Maximum shift of a host atom, maximum atomic spin moment, outward shift of the neighbours and defect formation energy of point defects in crystals that contain aluminium

The table holds maximum shift of a host atom, maximum atomic spin moment, outward shift of the neighbours and defect formation energy for 18 point defects in crystals that contain aluminium. The values come from PBEsol calculations run in the unnamed code.

| crystal | crystal structure | defect | max. shift of a host atom (Å) | max. spin moment of an atom (μB) | mean outward shift of neighbours (Å) | defect formation energy (eV) |
|---|---|---|---|---|---|---|
| MnAlFeAu | F-43m | Mn vacancy, cell of 31 atoms | 0.1 | 3.069 | -0.067 | 0.88 |
| AlFe3 | Cu3Au type | Fe-on-Al antisite, cell of 32 atoms | 0.0 | 2.417 | -0.003 | 1.05 |
| AlPO4 | I-4 | P vacancy, −1.5% biaxial strain in the (001) plane, cell of 47 atoms | 0.7 | 1.031 | -0.216 | 17.00 |
| NbAlCo2 | Heusler | Nb-on-Co antisite, cell of 32 atoms | 0.1 | 0.935 | 0.063 | 1.87 |
| Ti2Al3Co | Pmm2 | Al vacancy (site 5 of 6), cell of 47 atoms | 0.5 | 0.819 | -0.109 | 2.36 |
| Na7Al3O8 | P-1 | Al vacancy (site 1 of 3), cell of 35 atoms | 0.8 | 0.792 | 0.332 | 11.99 |
| Al4CoNi3 | Im-3m | Ni-on-Al antisite, cell of 32 atoms | 0.0 | 0.650 | 0.007 | 1.02 |
| Al2CoAg | P4/mmm | Ag vacancy, cell of 31 atoms | 0.1 | 0.536 | -0.043 | 0.59 |
| Al2O3 | C2/m | Al vacancy (6-fold site), cell of 29 atoms | 0.4 | 0.421 | 0.205 | 5.08 |
| ScZnAlO4 | R3m | Zn vacancy, cell of 27 atoms | 0.2 | 0.381 | 0.150 | 5.94 |
| RbKAlAgF6 | F-43m | Ag vacancy, cell of 39 atoms | 0.3 | 0.230 | 0.042 | 0.41 |
| TiAl3O6 | R3 | Al vacancy (site 1 of 3), cell of 39 atoms | 0.3 | 0.199 | 0.168 | 0.72 |
| Al6Co3NiRu2 | Pmmm | Al-on-Co antisite (site 1 of 2), cell of 24 atoms | 0.1 | 0.132 | 0.123 | 1.29 |
| ScAlN2 | P3m1 | N vacancy (next to 3 Al and 1 Sc), cell of 35 atoms | 0.1 | 0.095 | 0.037 | 4.73 |
| Al6GaP7 | Cm | P vacancy (site 6 of 7), cell of 41 atoms | 0.3 | 0.093 | -0.216 | 4.00 |
| ScAl2GaN4 | Pm | N vacancy (next to 1 Al, 1 Ga and 2 Sc), +3% biaxial strain in the (010) plane, cell of 31 atoms | 0.2 | 0.086 | -0.064 | 3.74 |
| RbKAl2F8 | Cmmm | F vacancy (site 1 of 3), cell of 23 atoms | 0.1 | 0.051 | -0.013 | 6.60 |
| AlN | wurtzite | N vacancy, cell of 47 atoms | 0.1 | 0.042 | -0.019 | 6.08 |

Of all entries, the Mn vacancy in MnAlFeAu has the largest maximum atomic spin moment, at 3.069 μB, and the N vacancy in AlN the smallest, at 0.042 μB. Knowing the defect formation energy of a crystal in this table says little about its maximum atomic spin moment. The defects are neutral, and their energies refer to atoms exchanged with the pure elements.